Here are shear modulus, lattice parameter a, bulk modulus and Poisson's ratio of 14 crystals of space group P3m1 that contain nitrogen. Every number comes from a PET-OMat-S calculation in UPET.

```
crystal	shear modulus (GPa)	a (Å)	bulk modulus (GPa)	Poisson's ratio
CdGeSbN	21	3.96	54.06	0.33
Al3SbPN	25	3.72	72.05	0.34
Y4AlInN6	37	3.69	119.12	0.36
YScInN3	92	3.35	162.16	0.26
ScAl2InN4	75	3.33	151.79	0.29
ZrHfTaN3	116	3.20	269.35	0.31
ScAl5N6	93	3.19	178.39	0.28
ZrTiNbN3	125	3.14	265.20	0.30
MgSiN2	85	3.11	145.00	0.25
Ta3NbN2	80	3.10	244.80	0.35
ZnSiN2	90	3.07	161.58	0.27
TaVN	95	3.02	235.38	0.32
TiWN	111	2.99	237.41	0.30
Ta2W4CN5	219	2.87	353.59	0.24
```

The lattice parameter a of CdGeSbN is the largest in the set (3.96 Å), and that of Ta2W4CN5 is the smallest (2.87 Å). In most cases, the crystal with the larger lattice parameter a has the lower shear modulus. ZrHfTaN3 and ZnSiN2 do not fit the tendency. The lattice parameter a of ZrHfTaN3 is larger (3.20 Å against 3.07 Å), while its shear modulus is higher (116 GPa against 90 GPa). The 4 crystals that contain tantalum have a mean lattice parameter a of 3.05 Å, the rest a mean of 3.35 Å.